Below are the defect formation energy, outward shift of the neighbours, maximum atomic spin moment and maximum shift of a host atom of 7 point defects in crystals that contain gallium. None of these numbers comes from experiment. They were all calculated in the unnamed code at the PBE level.

| crystal | crystal structure | defect | defect formation energy (eV) | mean outward shift of neighbours (Å) | max. spin moment of an atom (μB) | max. shift of a host atom (Å) |
|---|---|---|---|---|---|---|
| Ga4AsP3 | Amm2 | Ga vacancy (next to 4 P), cell of 31 atoms | 4.21 | −0.07 | 0.095 | 0.092 |
| AlGa3O6 | Cm | Ga vacancy (site 2 of 3), cell of 39 atoms | 8.94 | 0.05 | 0.647 | 0.170 |
| Al3Ga5N8 | P3m1 | Ga vacancy (site 5 of 5), cell of 47 atoms | 7.02 | 0.21 | 0.538 | 0.209 |
| MgGa2O4 | Imma | Ga vacancy (4-fold site), cell of 27 atoms | 9.28 | 0.21 | 0.543 | 0.220 |
| Sc3GaO6 | R-3 | Sc vacancy (site 2 of 2), cell of 39 atoms | 12.28 | 0.22 | 0.519 | 0.249 |
| Ga2TeSe | – | Se-on-Ga antisite (next to 1 Ga and 3 Te), sheet, cell of 64 atoms | 2.22 | 0.20 | 0.196 | 0.272 |
| YGa2N3 | P3m1 | Y vacancy, cell of 23 atoms | 4.54 | −0.03 | 0.182 | 1.675 |

Which crystal has the largest maximum shift of a host atom? It is the Y vacancy in YGa2N3, at 1.675 Å. The smallest belongs to the Ga vacancy in Ga4AsP3, at 0.092 Å. Look at the outward shift of the neighbours and maximum shift of a host atom columns side by side. No clear trend appears in this set.

We treat neutral defects only. Their energies assume the atoms come from, or go to, the pure elements.